### Calculated change in volume per atom, distance to the site's neighbours and density of states near the Fermi level of point defects in crystals that contain tantalum

For 9 point defects in crystals that contain tantalum, the table gives the change in volume per atom, distance to the site's neighbours and density of states near the Fermi level. These are calculated values, obtained with r2SCAN in VASP 6.6.1.

| crystal | crystal structure | defect | change in volume (%) | mean distance to neighbours (Å) | DOS within 0.4 eV of the Fermi level (states/eV per atom) |
|---|---|---|---|---|---|
| Zr2TaNbN4 | Pmm2 | 12.5% Sc | -0.38 | 2.276 | 0.3 |
| Ta6NbC7 | R-3m | 4.76% Si | 2.41 | 2.442 | 0.3 |
| Hf2Ta3C5 | I4/mmm | 10% O | 0.05 | 2.298 | 0.3 |
| TiTaSi4 | F222 | 25% Sc | 1.47 | 2.730 | 0.3 |
| Ta3WN4 | P-6m2 | Mo-doped, cell of 32 atoms | -0.40 | 2.225 | 0.3 |
| Ta2NbRu9 | Cmmm | 11.1% Pt | 0.57 | 2.765 | 0.9 |
| Ta5Ge3 | I4/mcm | 16.7% As | -0.14 | 2.799 | 0.4 |
| Sc5Ta5Ge6 | Pm | 16.7% Bi | 3.88 | 2.963 | 0.6 |
| Ta3SiGe5 | C2 | Hf-doped, cell of 27 atoms | 0.88 | 2.807 | 0.3 |

Crystals with a larger distance to the site's neighbours tend to have a larger change in volume per atom as well, though the trend has exceptions. There are exceptions, Ta5Ge3 with 16.7% As among them. Its distance to the site's neighbours (2.799 Å) is larger than that of Ta6NbC7 with 4.76% Si (2.442 Å), while its change in volume per atom (-0.14 %) is smaller than that of Ta6NbC7 with 4.76% Si (2.41 %). The largest change in volume per atom in the table belongs to Sc5Ta5Ge6 with 16.7% Bi, at 3.88 %. At the other end, Mo-doped Ta3WN4 has the smallest change in volume per atom, at -0.40 %.